Table of density, formation energy and elastic constant C13 for crystals of space group P3m1

This entry gives the calculated density, formation energy and elastic constant C13 for 7 crystals of space group P3m1, obtained with PET-OMAD-S in UPET. The calculations do not produce the mean atomic mass. The formula alone determines it.

| crystal | density (g/cm³) | formation energy (eV/atom) | C13 (GPa) | mean atomic mass (u) |
|---|---|---|---|---|
| Al2Pt4P3I3 | 8.786 | -0.349 | 50.6 | 109.0 |
| Sc2CS | 2.852 | -0.861 | 66.2 | 33.5 |
| NbSi2SnC2 | 5.508 | 0.366 | 85.8 | 48.6 |
| CdGeN2 | 6.614 | 0.203 | 88.6 | 53.3 |
| GaAuPdSb | 10.545 | -0.290 | 90.0 | 123.7 |
| ZrTa3Al2C2 | 10.030 | -0.622 | 107.6 | 89.0 |
| TiTa4WC6 | 13.338 | -0.607 | 225.9 | 85.6 |

The table shows a tendency for the elastic constant C13 to be higher when the density is higher. One exception involves Al2Pt4P3I3 and NbSi2SnC2. The density of Al2Pt4P3I3 (8.786 g/cm³) exceeds that of NbSi2SnC2 (5.508 g/cm³), while its elastic constant C13 (50.6 GPa) is lower than that of NbSi2SnC2 (85.8 GPa). At 225.9 GPa, the elastic constant C13 of TiTa4WC6 is the highest in the table. The lowest elastic constant C13 belongs to Al2Pt4P3I3, with 50.6 GPa.